The data set covers 11 crystals that contain hafnium. For each of them the shear modulus, bulk modulus and volume per atom were calculated in UPET with PET-MAD-S 1.6, and the results are listed in the table.

| crystal | structure | shear modulus (GPa) | bulk modulus (GPa) | volume per atom (Å³) |
|---|---|---|---|---|
| Hf2TiTaSi8 | Pm | 95 | 137 | 15.237 |
| Zr2HfTiN4 | Cmme | 135 | 220 | 11.432 |
| HfTiAl4 | F-43m | 96 | 110 | 16.401 |
| HfTa3C4 | P-43m | 84 | 205 | 14.398 |
| HfCu2WO6 | R-3 | 72 | 215 | 11.113 |
| Hf2SeS | Imm2 | 81 | 135 | 18.147 |
| ScHfVW2Mo | Cm | 71 | 162 | 17.744 |
| HfRhSi | P-62m | 100 | 181 | 15.528 |
| Hf4CdPd | C2/m | 46 | 111 | 20.369 |
| Hf3Ti2N5 | C2/m | 139 | 229 | 10.874 |
| ZrHfTi2N2 | P2_1 | 111 | 178 | 13.941 |

As a rule, though not without exceptions, the crystals whose volume per atom is larger are those whose bulk modulus is lower. One departure from this trend is Hf2SeS: its volume per atom of 18.147 Å³ is larger than that of HfTiAl4 (16.401 Å³), yet its bulk modulus, 135 GPa, is higher than the 110 GPa of HfTiAl4.